This table covers 9 crystals that contain lead. For each of them it gives the effective hole mass and band gap. The values come from LDA (VWN) calculations run in FLEUR. The geometries come from a prior relaxation with PBE.

```
crystal           structure  hole mass (mₑ)  band gap (eV)
CsPbBr3    cubic perovskite             0.2            1.6
Cs2HgPbF6            P4/mmm             0.5            0.4
Zn5PbS6                P3m1             0.5            0.6
PbBrCl                 Cmmm             1.1            2.5
PbBr2                rutile             1.2            2.4
PbCl2                rutile             1.3            2.9
Mg3PbF8               Pm-3m             2.1            4.0
Ca3PbF8               Pm-3m             2.4            4.9
Sr3PbF8               Pm-3m             2.5            5.0
```

The largest effective hole mass in the table belongs to Sr3PbF8, with 2.5 mₑ. The smallest belongs to CsPbBr3, with 0.2 mₑ. The band gap and the effective hole mass tend to rise together. This holds for most, though not necessarily all, entries. Compare CsPbBr3 with Cs2HgPbF6. CsPbBr3 has the larger band gap of the two, 1.6 eV against 0.4 eV. Its effective hole mass is still smaller, 0.2 mₑ against 0.5 mₑ. This pair is an exception. The mean effective hole mass is 1.9 mₑ for the 4 crystals that contain fluorine. For the rest it is 0.9 mₑ. The series Mg3PbF8 2.1 mₑ, Ca3PbF8 2.4 mₑ, Sr3PbF8 2.5 mₑ differs in one element only. That element moves down its group, and the effective hole mass grows with each step.